Crystals that contain gallium: calculated elastic constant C11 and Poisson's ratio

The table lists the elastic constant C11 and Poisson's ratio of 18 crystals that contain gallium, which we calculate with PBE in the unnamed code.

```
crystal             C11 (GPa)  Poisson's ratio
GaIn2Sb2N (P3m1)        70.15             0.32
GaIn2Sb2P (P3m1)        79.39             0.27
GaInSe3 (R-3)           92.10             0.38
Sr3GaN3 (P6_3/m)       106.67             0.24
Sr6GaN5 (P6_3/mcm)     113.51             0.30
GaAlP2 (R3m)           153.77             0.25
GaAlP2 (P-4m2)         154.03             0.25
GaIn3N4 (P-43m)        178.18             0.30
LaGaBi2O6 (R3)         181.31             0.33
Y2Sc3GaN6 (R3)         208.31             0.33
GaFe2Co (P4/mmm)       212.48             0.34
GaIn3O6 (R-3)          258.27             0.29
LuGaO3 (R3c)           279.75             0.30
Ga3InO6 (R3)           318.55             0.32
Ga3In2N5 (R-3m)        327.51             0.28
Sc2AlGaO6 (R3)         330.69             0.30
LuAl2GaO6 (R3)         339.24             0.30
ScAl2GaO6 (R3)         367.28             0.29
```

No clear tendency connects elastic constant C11 and Poisson's ratio in the table. Among the crystals that contain oxygen, 7 in all, the mean elastic constant C11 is 296.44 GPa. For the rest it is 154.19 GPa. GaIn2Sb2N gives the lowest elastic constant C11 we find in this table, 70.15 GPa, while ScAl2GaO6 gives the highest elastic constant C11, 367.28 GPa.